Listed here are 7 crystals of space group Pm that contain arsenic together with their lattice parameter b and mean nearest-neighbour distance. The values come from AM05 calculations run in SIESTA. The column for mean atomic mass needs no calculation, since the formula determines it.

| crystal | b (Å) | mean nearest-neighbour distance (Å) | mean atomic mass (u) |
|---|---|---|---|
| Ga4SbAsP2 | 4.02 | 2.43 | 67.19 |
| Ga3InAs3P | 4.07 | 2.46 | 72.47 |
| AlGa7Sb4As4 | 4.20 | 2.54 | 81.36 |
| Al3GaSb2As2 | 4.21 | 2.54 | 68.00 |
| Al5Ga3Sb4As4 | 4.21 | 2.54 | 70.68 |
| In4Sb2AsP | 4.46 | 2.66 | 101.09 |
| MgZnCd2As2I2 | 4.48 | 2.60 | 89.77 |

In most cases, a crystal whose mean nearest-neighbour distance is larger also has a larger lattice parameter b. The trend does not hold for In4Sb2AsP and MgZnCd2As2I2. Although In4Sb2AsP has a larger mean nearest-neighbour distance (2.66 Å versus 2.60 Å), its lattice parameter b is smaller, at 4.46 Å compared with 4.48 Å. The largest mean nearest-neighbour distance in the table belongs to In4Sb2AsP, at 2.66 Å, and the smallest to Ga4SbAsP2, at 2.43 Å.